Crystals of space group P2 that contain oxygen: lattice parameter a, effective electron mass, minimum direct gap and lattice parameter b from calculation

We calculated the lattice parameter a, effective electron mass, minimum direct gap and lattice parameter b of 7 crystals of space group P2 that contain oxygen using LDA as implemented in VASP 6.6.1. The table below collects the values.

| crystal | a (Å) | electron mass (mₑ) | minimum direct gap (eV) | b (Å) |
|---|---|---|---|---|
| SiSnPbO6 | 5.538 | 0.5 | 1.6 | 6.2023 |
| ZrSiGeO6 | 5.289 | 0.7 | 4.6 | 6.1009 |
| HfSiGeO6 | 5.292 | 0.6 | 4.5 | 6.0694 |
| TaNbIn2O8 | 4.810 | 1.1 | 3.6 | 5.7508 |
| MgCdW2O8 | 4.801 | 2.4 | 3.1 | 5.7386 |
| NbVIn2O8 | 4.763 | 2.1 | 2.2 | 5.6660 |
| LaYTa2O8 | 5.167 | 1.6 | 4.1 | 5.4873 |

Where the lattice parameter a was larger, the effective electron mass was usually smaller. The tendency did not hold for MgCdW2O8 and NbVIn2O8. Although MgCdW2O8 had the larger lattice parameter a, 4.801 Å against 4.763 Å, its effective electron mass was larger (2.4 mₑ against 2.1 mₑ). The lattice parameter a ranged from 4.763 Å for NbVIn2O8 to 5.538 Å for SiSnPbO6.